# Table of crystals of space group P-6m2 with their mean nearest-neighbour distance, Young's modulus and formation energy

Each row of the table belongs to one of 10 crystals of space group P-6m2 and shows its mean nearest-neighbour distance, Young's modulus and formation energy, as VASP calculates them with r2SCAN.

| crystal | mean nearest-neighbour distance (Å) | Young's modulus (GPa) | formation energy (eV/atom) |
|---|---|---|---|
| KPb2PCl2 | 3.02 | 41.32 | −1.075 |
| CuAgBi2O4 | 2.05 | 53.48 | −0.855 |
| BaAlPb | 3.08 | 59.52 | −0.461 |
| InAu2Sn | 2.83 | 62.08 | −0.220 |
| BaAlSn | 3.03 | 73.93 | −0.565 |
| BaAlGe | 2.88 | 89.63 | −0.574 |
| BaAlSi | 2.86 | 96.26 | −0.470 |
| SiSn | 2.49 | 102.67 | 0.133 |
| OsRe7 | 2.73 | 506.53 | −0.032 |
| Os7Re | 2.68 | 684.40 | −0.053 |

As a rule, the Young's modulus is higher where the formation energy is higher. Compare BaAlPb with BaAlGe: the formation energy is −0.461 eV/atom for BaAlPb and −0.574 eV/atom for BaAlGe, while the Young's modulus is 59.52 GPa and 89.63 GPa. So the crystal with the higher formation energy here has the lower Young's modulus. The lowest Young's modulus belongs to KPb2PCl2 (41.32 GPa), the highest Young's modulus to Os7Re (684.40 GPa). The Young's modulus drops steadily as we replace one element by the next one down its group: BaAlSi 96.26 GPa, BaAlGe 89.63 GPa, BaAlSn 73.93 GPa, BaAlPb 59.52 GPa.